Calculations with PET-OMAD-S in UPET gave the volume per atom and formation energy of 20 crystals that contain magnesium, which the table reports.

```
crystal                volume per atom (Å³)  formation energy (eV/atom)
MgBe9Ga2 (P-62m)                     10.987                        0.32
MgB (P6_3/mmc)                       12.767                        0.23
Na8MgIn3Pb4 (P-6m2)                  29.579                       −0.12
MgZnSn (half-Heusler)                21.257                       −0.13
Mg3Sn (P6_3/mmc)                     22.025                       −0.14
MgZnGe2As4 (I-4)                     23.540                       −0.17
Y3Mg2Tl (P-3m1)                      26.177                       −0.25
MgGeAsP (I2_12_12_1)                 23.207                       −0.26
YMg2B6 (R-3m)                        10.407                       −0.27
Mg6Bi3Sb (Cm)                        27.078                       −0.27
LaMg4Si3 (P4/mmm)                    20.969                       −0.31
Li2MgSb (P4/mmm)                     19.282                       −0.43
La3Mg3Ga2Tl (P-6)                    25.457                       −0.45
BaSrMg4Sb4 (C2/m)                    30.602                       −0.77
Mg2Be4PN3 (Cm)                        9.513                       −0.81
MgCdSe2 (I-42d)                      27.126                       −0.89
Mg4Te2SeS (Aem2)                     28.421                       −1.06
Mg5TeSe4 (I4/m)                      21.343                       −1.16
Mg2SeS (R-3m)                        18.763                       −1.37
MgS (rock salt)                      17.352                       −1.50
```

Of all entries, BaSrMg4Sb4 has the largest volume per atom (30.602 Å³) and Mg2Be4PN3 the smallest volume per atom (9.513 Å³). Ordering the crystals by formation energy gives no recognisable order in the volume per atom.